## Band gap, density and lattice parameter a for a set of crystals of space group Cm that contain tellurium

For 7 crystals of space group Cm that contain tellurium, the band gap, density and lattice parameter a were calculated with r2SCAN+D3(BJ)-ATM in the unnamed code and collected in the table below.

```json
[
  {"crystal": "Ga4Te3S", "band gap (eV)": 0.925, "density (g/cm³)": 5.059, "a (Å)": 16.897},
  {"crystal": "Ga4TeSe2S", "band gap (eV)": 1.305, "density (g/cm³)": 4.863, "a (Å)": 16.420},
  {"crystal": "In3BiTe5Se", "band gap (eV)": 0.313, "density (g/cm³)": 6.830, "a (Å)": 17.932},
  {"crystal": "Bi2Sb2Te3Se3", "band gap (eV)": 0.697, "density (g/cm³)": 6.832, "a (Å)": 20.397},
  {"crystal": "Ga4Te2SeS", "band gap (eV)": 1.068, "density (g/cm³)": 4.958, "a (Å)": 16.691},
  {"crystal": "Mg3Zn5Te8", "band gap (eV)": 2.059, "density (g/cm³)": 4.900, "a (Å)": 15.240},
  {"crystal": "Al2GaInTeSe3", "band gap (eV)": 1.472, "density (g/cm³)": 4.517, "a (Å)": 16.964}
]
```

Bi2Sb2Te3Se3 came out with the largest lattice parameter a (20.397 Å), while Mg3Zn5Te8 had the smallest (15.240 Å). Where the lattice parameter a was larger, the band gap was mostly smaller. Not every pair followed it. Al2GaInTeSe3 had a larger lattice parameter a than Ga4Te2SeS (16.964 Å against 16.691 Å), but a band gap of 1.472 eV, which was larger than the 1.068 eV of Ga4Te2SeS. Whether every crystal in this data set can be made was not shown by these calculations. Some are known only on paper.